Calculations with MACE-MPA-0 in MACE give the shear modulus, density, transverse speed of sound and Poisson's ratio of 8 crystals that contain germanium. The table collects the results.

```
crystal       structure  shear modulus (GPa)  density (g/cm³)  transverse speed of sound (km/s)  Poisson's ratio
Mg2Ge2Sb3P           C2                   13              4.2                              1.76            0.368
ZnGe3O4            Cmmm                   27              5.6                              2.20            0.419
Mg2Ge2As3P           C2                   21              3.8                              2.34            0.343
Ge3SeS2           P-3m1                   32              4.7                              2.61            0.291
ZrHfCo4SiGe3       Amm2                   74              8.7                              2.91            0.311
Th2SiGeO8         I-4m2                   58              6.7                              2.93            0.331
GaCo3Ge2         P6/mmm                   85              7.8                              3.30            0.272
Ca2HfGeO6         Fm-3m                   65              5.8                              3.34            0.332
```

The density and the shear modulus tend to rise together. Where the density is higher, the shear modulus is mostly higher too. Not every pair follows this. Mg2Ge2Sb3P has a density of 4.2 g/cm³, and Mg2Ge2As3P one of 3.8 g/cm³. The shear modulus of Mg2Ge2Sb3P is lower, however, at 13 GPa compared with 21 GPa. At the top of the range lies GaCo3Ge2, with a shear modulus of 85 GPa. At the bottom lies Mg2Ge2Sb3P, with 13 GPa.